This table contains calculated values of surface energy and minimum direct gap for 13 films with (100) faces. All calculations were done in CP2K using PBE.

\begin{tabular}{lrrrr}
\hline
crystal & crystal structure & film & surface energy (J/m²) & minimum direct gap (eV) \\
\hline
Sc5AlN6(100) & C2/m & 14.1 Å & 2.600 & 0.19 \\
SiGeN2O(100) & P2\_1 & 9.7 Å & 1.571 & 2.91 \\
ZnGeN2(100) & Pna2\_1 & 11.0 Å & 1.538 & 1.00 \\
HfSnO4(100) & P-42\_1m & 9.7 Å & 1.191 & 2.38 \\
GeSnO4(100) & Cmmm & 9.8 Å & 1.042 & 0.41 \\
Sr2HfTiO6(100) & I4/m & 5.7 Å & 0.923 & 3.49 \\
HfTiO4(100) & C2 & 4.9 Å & 0.756 & 3.80 \\
KLaTi2O6(100) & I-42m & 11.1 Å & 0.755 & 2.34 \\
GaIn2As2P(100) & I-4m2 & 8.4 Å & 0.505 & 0.90 \\
Zn5TeS4(100) & I-4m2 & 4.0 Å & 0.265 & 1.75 \\
HgWTeO6(100) & P-42\_1m & 5.3 Å & 0.245 & 3.00 \\
CdHg4S5(100) & I-4m2 & 8.5 Å & 0.198 & 0.89 \\
Pb3TeSe2(100) & Immm & 12.8 Å & 0.138 & 0.97 \\
\hline
\end{tabular}

Comparing the minimum direct gap with the surface energy for these crystals gives no clear relation. The 3 crystals that contain nitrogen have a mean surface energy of 1.903 J/m². For the others, the mean is 0.602 J/m². The surface energy is highest for Sc5AlN6(100) (2.600 J/m²) and lowest for Pb3TeSe2(100) (0.138 J/m²).